Computed density and density of states near the Fermi level of crystals that contain zinc

Using VASP with r2SCAN, we computed the density and density of states near the Fermi level of 11 crystals that contain zinc. The results are listed in the table. The mean atomic mass in the table was not a result of the calculations but followed directly from the formula of each crystal.

| crystal | density (g/cm³) | DOS within 0.2 eV of the Fermi level (states/eV per atom) | mean atomic mass (u) |
|---|---|---|---|
| Zn2Al3 (P-3m1) | 4.1 | 0.37 | 42.34 |
| Zn3P2 (Pn-3m) | 4.8 | 0.08 | 51.62 |
| ZnN (zinc blende) | 5.7 | 0.75 | 39.69 |
| Zn2CdCuO4 (P3m1) | 6.0 | 0.19 | 46.34 |
| ZnSnSe2 (R-3m) | 6.2 | 0.10 | 85.51 |
| Zn2CdSb2 (P-3m1) | 6.7 | 0.23 | 97.34 |
| ZnSn2O3 (P-3m1) | 7.0 | 0.13 | 58.47 |
| TiZn2Ni (Heusler) | 7.5 | 0.48 | 59.33 |
| LuZn (CsCl type) | 9.6 | 0.65 | 120.17 |
| Zn3Pt3Sn2 (Pmm2) | 12.7 | 0.28 | 127.35 |
| ScZnAu6 (P4/mmm) | 15.4 | 0.44 | 161.52 |

The density ranged from 4.1 g/cm³ for Zn2Al3 to 15.4 g/cm³ for ScZnAu6. When the crystals were compared, those with a higher mean atomic mass mostly also had a higher density. This did not hold for ZnSnSe2 and ZnSn2O3. The mean atomic mass of ZnSnSe2 was higher, 85.51 u against 58.47 u, yet its density was lower, 6.2 g/cm³ against 7.0 g/cm³. Even with heavier atoms, ZnSnSe2 ended up less dense than ZnSn2O3. The reason was the volume per atom, which was 22.85 Å³ for ZnSnSe2 and only 13.79 Å³ for ZnSn2O3.